# Degree of spin polarisation near the Fermi level, net spin moment per atom and density of states near the Fermi level of crystals that contain manganese

For 11 crystals that contain manganese we compute the degree of spin polarisation near the Fermi level, net spin moment per atom and density of states near the Fermi level with LDA, using VASP, and collect the results in the table below. The geometries rest on PBE, with which we relax each crystal before the calculations reported here. We derive the mean atomic mass from the formula alone, not from the calculations.

```
crystal    structure  degree of spin polarisation (%)  mean atomic mass (u)  net moment per atom (μB)  DOS within 0.2 eV of the Fermi level (states/eV per atom)
MnAl2B6         R-3m                               74                 19.31                       0.1                                                      0.369
VMnB2S6          R-3                               89                 31.99                       0.6                                                      0.480
Mn4AlGaB4       C2/m                               22                 35.97                       0.1                                                      0.689
MnCoS2          R-3m                               44                 44.50                       1.1                                                      0.847
MnFe2Co         P2/m                               19                 56.39                       1.9                                                      1.568
MnFeCoNi        P4mm                               59                 57.10                       2.1                                                      1.030
MnNiGe      P6_3/mmc                               15                 62.09                       0.9                                                      0.731
MnCoNiPd        Pmm2                               38                 69.75                       1.5                                                      1.060
MnRuAs         P-62m                               26                 76.98                       1.3                                                      0.634
MnNiTeSe        P3m1                               18                 80.05                       0.8                                                      0.588
MnZnTeSe        P3m1                                9                 81.72                       1.2                                                      0.519
```

The density of states near the Fermi level and the net spin moment per atom largely move together: where the density of states near the Fermi level is higher, the net spin moment per atom is usually larger too. Compare Mn4AlGaB4 with MnZnTeSe. The density of states near the Fermi level of Mn4AlGaB4 is higher (0.689 states/eV per atom against 0.519 states/eV per atom), while its net spin moment per atom is smaller (0.1 μB against 1.2 μB). A mean density of states near the Fermi level of 1.126 states/eV per atom characterizes the 4 crystals that contain cobalt, compared with 0.573 states/eV per atom for the others. For the density of states near the Fermi level, MnFe2Co marks the upper end of the table at 1.568 states/eV per atom, and MnAl2B6 marks the lower end at 0.369 states/eV per atom.